Computed outward shift of the neighbours and maximum shift of a host atom, indium vacancies

Below are the outward shift of the neighbours and maximum shift of a host atom for 7 indium vacancies. All values are my own calculations, done with r2SCAN in VASP 6.6.1.

```
crystal	crystal structure	defect	mean outward shift of neighbours (Å)	max. shift of a host atom (Å)
Al2GaIn3Sb6	P3m1	In vacancy (site 1 of 3), cell of 35 atoms	-0.430	0.455
InSb	zinc blende	In vacancy, cell of 31 atoms	-0.393	0.393
AlIn2AsP2	P3m1	In vacancy (next to 1 As and 3 P), cell of 23 atoms	-0.229	0.360
GaIn2Sb3	P3m1	In vacancy (site 1 of 2), cell of 23 atoms	-0.324	0.355
Ga2In2As3P	P3m1	In vacancy (next to 4 As), cell of 31 atoms	-0.311	0.352
In5As4P	R3m	In vacancy (site 4 of 5), cell of 29 atoms	-0.218	0.242
Sc2InN3	I4/mmm	In vacancy, cell of 29 atoms	0.139	0.165
```

As a rule in this table, a larger maximum shift of a host atom goes together with a smaller outward shift of the neighbours. An exception is the In vacancy in AlIn2AsP2: its maximum shift of a host atom is larger than that of the In vacancy in GaIn2Sb3 (0.360 Å against 0.355 Å), yet its outward shift of the neighbours is larger (-0.229 Å against -0.324 Å). Among the entries, 3 crystals contain antimony. Their mean outward shift of the neighbours is -0.382 Å, while the others average -0.155 Å. Of all entries, the In vacancy in Sc2InN3 comes out with the largest outward shift of the neighbours (0.139 Å). The smallest outward shift of the neighbours is that of the In vacancy in Al2GaIn3Sb6, at -0.430 Å.